# Calculated change in volume per atom, substitution energy and distance to the site's neighbours for antimony-doped crystals

The table below lists the change in volume per atom, substitution energy and distance to the site's neighbours of 12 antimony-doped crystals, calculated with r2SCAN in the unnamed code.

```
crystal    crystal structure                      defect  change in volume (%)  substitution energy (eV)  mean distance to neighbours (Å)
Si3GeO8                   C2  Sb-doped, cell of 48 atoms                 2.923                     6.854                            1.955
Ta2O5                   C2/c  Sb-doped, cell of 28 atoms                -0.415                     5.684                            1.987
Zr3GeO8                 Cmmm  Sb-doped, cell of 48 atoms                 0.073                     7.425                            2.072
MoBiF6                   R-3  Sb-doped, cell of 32 atoms                -0.964                     0.879                            2.209
Ga2S3                   P6_1  Sb-doped, cell of 30 atoms                 1.608                     2.396                            2.600
InN                 wurtzite  Sb-doped, cell of 36 atoms                 5.026                     2.754                            2.624
Ga2Se3                I4_1md  Sb-doped, cell of 40 atoms                 1.372                     2.070                            2.627
TaNbMo4P6                 Cm  Sb-doped, cell of 24 atoms                 2.958                     2.653                            2.656
HgS                   P6_3mc  Sb-doped, cell of 36 atoms                 1.808                     1.289                            2.658
Si2Sn                     Cm  Sb-doped, cell of 36 atoms                -0.028                     0.428                            2.668
Ge3Sn                   P3m1  Sb-doped, cell of 36 atoms                 1.641                     0.512                            2.698
Ta4As3P                   C2  Sb-doped, cell of 32 atoms                 1.378                     1.821                            2.708
```

The substitution energy and the distance to the site's neighbours show a broad tendency to run in opposite directions. Crystals with a higher substitution energy mostly have a smaller distance to the site's neighbours. A counterexample is provided by Sb-doped TaNbMo4P6 and Sb-doped MoBiF6. The former has the higher substitution energy, 2.653 eV as opposed to 0.879 eV, but the larger distance to the site's neighbours, 2.656 Å as opposed to 2.209 Å. Among the entries, Sb-doped Ta4As3P has the largest distance to the site's neighbours, at 2.708 Å, and Sb-doped Si3GeO8 has the smallest distance to the site's neighbours, at 1.955 Å. The defect energies are given for neutral defects, with atoms exchanged with the pure elements.